Results for crystals of space group P4/mmm that contain sulfur: density of states near the Fermi level and lattice parameter a

For 10 crystals of space group P4/mmm that contain sulfur, the density of states near the Fermi level and lattice parameter a were calculated with r2SCAN using the unnamed plane-wave code, and the results are collected in the table below. The mean atomic mass needs no calculation, since it follows from the formula alone.

```
crystal,DOS within 0.2 eV of the Fermi level (states/eV per atom),a (Å),mean atomic mass (u)
Na4Mg2CS2,0.37,4.648,24.08
Na4Cd2CS2,0.40,4.715,43.66
Lu2NiSiS6,0.35,4.466,62.91
Rb4Cd2CS2,0.58,5.031,71.42
ZnHgS2,0.24,3.779,82.52
ZnPbSeS,0.17,4.103,95.90
Cd2TeS,0.13,4.109,96.12
CdPbSeS,0.12,4.172,107.66
HgPbSeS,0.21,4.204,129.71
Hg3SnTe2S2,0.35,4.119,129.97
```

On the whole, the density of states near the Fermi level is higher where the lattice parameter a is larger. Compare CdPbSeS with ZnHgS2: CdPbSeS has the larger lattice parameter a (4.172 Å against 3.779 Å) but the lower density of states near the Fermi level (0.12 states/eV per atom against 0.24 states/eV per atom). Compare Cd2TeS and Hg3SnTe2S2. Their lattice parameters a are close, 4.109 Å and 4.119 Å, yet their densities of states near the Fermi level are not: 0.13 states/eV per atom for Cd2TeS against 0.35 states/eV per atom for Hg3SnTe2S2.